Computed band gaps across crystals that contain oxygen

Using PBE in GPAW, the band gaps were calculated for 8 crystals that contain oxygen, and the results are tabulated below. The geometries used were relaxed with PBEsol in advance. Unlike the other columns, the mean atomic mass comes from the formula alone. Band gaps from PBE typically fall short of measured values.

| crystal | mean atomic mass (u) | band gap (eV) |
|---|---|---|
| Sr2RuSnO6 (I4/m) | 49 | 0.00 |
| HfSnPb2O6 (Pmm2) | 81 | 2.75 |
| Cr2AgBiO8 (I-4) | 46 | 1.31 |
| Li2CO3 (C2/c) | 12 | 5.10 |
| W2TeO9 (Cmmm) | 53 | 0.63 |
| AlCuO2 (R-3m) | 31 | 1.97 |
| ZrHfO4 (P4/mmm) | 56 | 3.40 |
| AlBiO3 (P4mm) | 57 | 1.92 |

The band gap of Li2CO3 is the largest in the table, at 5.10 eV, and that of Sr2RuSnO6 the smallest, at 0.00 eV. The data show no evident relation between the mean atomic mass and the band gap.